For each of 8 crystals of four elements, the table gives elastic constant C11, transverse speed of sound, Poisson's ratio and shear modulus. Values are results of PBEsol calculations carried out with the unnamed code.

```
crystal      structure  C11 (GPa)  transverse speed of sound (km/s)  Poisson's ratio  shear modulus (GPa)
Ta2NbVC4        P4/mmm     713.11                               4.4             0.23               215.99
ZrHfMo4N6         P312     530.48                               4.7             0.23               214.88
Ti2VC2N           I4mm     579.71                               6.2             0.21               211.64
Ca6SiBiN2        Fm-3m     122.23                               3.5             0.20                46.38
Al2Ga3SbP4         R3m     131.07                               3.2             0.27                40.33
AlIn3As3N         P3m1     103.03                               2.3             0.32                27.69
Al3AgAs2Se2      P-4m2     112.03                               2.4             0.33                25.70
Cd2Hg2Te3Se       P3m1      61.30                               1.4             0.36                13.22
```

- Of the crystals listed, Ta2NbVC4 has the highest shear modulus, at 215.99 GPa, and Cd2Hg2Te3Se the lowest, at 13.22 GPa.
- There is a tendency for the elastic constant C11 to be higher in crystals whose shear modulus is higher, with some exceptions.
- The tendency does not hold for ZrHfMo4N6 compared with Ti2VC2N. With a higher shear modulus (214.88 GPa, against 211.64 GPa for Ti2VC2N), ZrHfMo4N6 has a lower elastic constant C11, 530.48 GPa against 579.71 GPa.
- For the 3 crystals in the table that contain aluminium, the shear modulus averages 31.24 GPa. The remaining crystals average 140.42 GPa.

It is not shown here that all of these crystals are obtainable. Several may exist only on paper.